# Worked example: minimum direct gaps of crystals that contain gallium

The table below lists the calculated minimum direct gaps of 9 crystals that contain gallium, obtained with vdW-DF-cx in VASP 6.6.1. Structural relaxation was not part of these runs: it had been done before with PBE. The mean atomic mass is not a calculated result: it follows directly from the formula.

```
crystal            mean atomic mass (u)  minimum direct gap (eV)
CsGaS2 (C2/c)                        67                      3.0
AlGaTlP3 (Imm2)                      66                      0.7
AlGa2As3 (Imm2)                      65                      0.6
Ba2NbGaO6 (Pmm2)                     53                      1.5
Ba2VGaO6 (Pmm2)                      49                      1.6
AlGaIn2N4 (I-42m)                    48                      0.7
Ba2GaPO6 (Pmm2)                      47                      1.4
Y2ScGaN4 (R-3m)                      44                      1.4
ScGaO3 (R32)                         33                      3.7
```

At the top of the range stands ScGaO3, with a minimum direct gap of 3.7 eV. At the bottom stands AlGa2As3, with 0.6 eV. No clear connection between minimum direct gap and mean atomic mass can be read from these values. If only the 3 crystals that contain aluminium are taken, the mean minimum direct gap is 0.7 eV. Without them it is 2.1 eV.